This page collects 6 crystals of three elements together with their Young's modulus, density and bulk modulus, which we calculated with r2SCAN using VASP 6.6.1.

```
crystal   structure  Young's modulus (GPa)  density (g/cm³)  bulk modulus (GPa)
Mg3HgTe4      P-43m                     37            4.765               38.28
HgCdTe2        P3m1                     36            6.653               39.99
HgCdSe2         R3m                     39            6.673               50.74
AlInO2         I4mm                    115            4.809              116.22
ThOs2Ge2     I4/mmm                    217           13.672              179.86
MgTiN2         P3m1                    126            3.814              194.17
```

No clear trend links the density to the Young's modulus in the data shown here.